Results for crystals that contain gold: densities of states near the Fermi level

The densities of states near the Fermi level of 15 crystals that contain gold were computed at the rSCAN level with VASP 6.6.1. The table below gives the results. The crystal structures had been relaxed with PBEsol before these calculations. Mean atomic masses were taken from the chemical formulas, not from the calculations.

| crystal | mean atomic mass (u) | DOS within 0.2 eV of the Fermi level (states/eV per atom) |
|---|---|---|
| Sc2AlAuGe2 (Pmm2) | 76.52 | 0.42 |
| Sc2GaAuGe2 (Pmm2) | 83.64 | 0.43 |
| In2NiCu2Au (P3m1) | 102.07 | 0.28 |
| In2NiAuPd2 (P3m1) | 116.36 | 0.41 |
| Zn3Au3As2 (Pmm2) | 117.11 | 0.30 |
| In2AuSn2 (I4/mmm) | 132.81 | 0.40 |
| Au4SiPbSb2P2 (Amm2) | 132.86 | 0.32 |
| NiAu3Sn4 (P-3m1) | 140.56 | 0.32 |
| Au3PdSn4 (P-3m1) | 146.52 | 0.30 |
| Au4SiPbBi2P2 (Amm2) | 150.31 | 0.33 |
| InAu (P4/mmm) | 155.89 | 0.25 |
| AuSn (NiAs type) | 157.84 | 0.30 |
| In3Au2Bi (R3m) | 157.90 | 0.37 |
| CdAu3Sn (P3m1) | 164.41 | 0.27 |
| Ta3Au (Pm-3n) | 184.95 | 1.35 |

Across the table, the density of states near the Fermi level ranged from 0.25 states/eV per atom for InAu to 1.35 states/eV per atom for Ta3Au. The mean atomic mass and the density of states near the Fermi level showed no evident connection across these crystals.